For 9 crystals that contain phosphorus, minimum optical phonon frequency, band gap and transverse speed of sound were calculated with PBE using the unnamed code. The results are given below.

```
crystal	structure	min. optical phonon at Γ (cm⁻¹)	band gap (eV)	transverse speed of sound (km/s)
In2SbP	P3m1	35.32	0.00	2.1
In4SbAsP2	Amm2	36.93	0.00	2.2
Al4SbAsP2	R3m	50.84	0.41	3.5
KBa4P3O	I4/mcm	53.73	1.28	2.1
Al4SbAs2P	Pmm2	69.35	0.77	3.3
Al6SbAs3P2	Cm	73.62	1.33	3.4
Al2PN	P3m1	147.90	0.00	4.6
GaBPN	P3m1	158.12	0.42	5.2
Li2TaPO6	R3	172.42	3.58	4.7
```

Splitting the table into the 5 crystals that contain antimony and the remainder gives mean transverse speeds of sound of 2.9 km/s and 4.2 km/s, respectively. In general, where the transverse speed of sound is higher, the minimum optical phonon frequency is higher too. The tendency does not hold for Al4SbAsP2 compared with Al4SbAs2P. Although the transverse speed of sound of Al4SbAsP2 is higher (3.5 km/s against 3.3 km/s), its minimum optical phonon frequency, 50.84 cm⁻¹, is lower than the 69.35 cm⁻¹ of Al4SbAs2P.

These results do not establish that all listed crystals can be made, and some of them exist only on paper.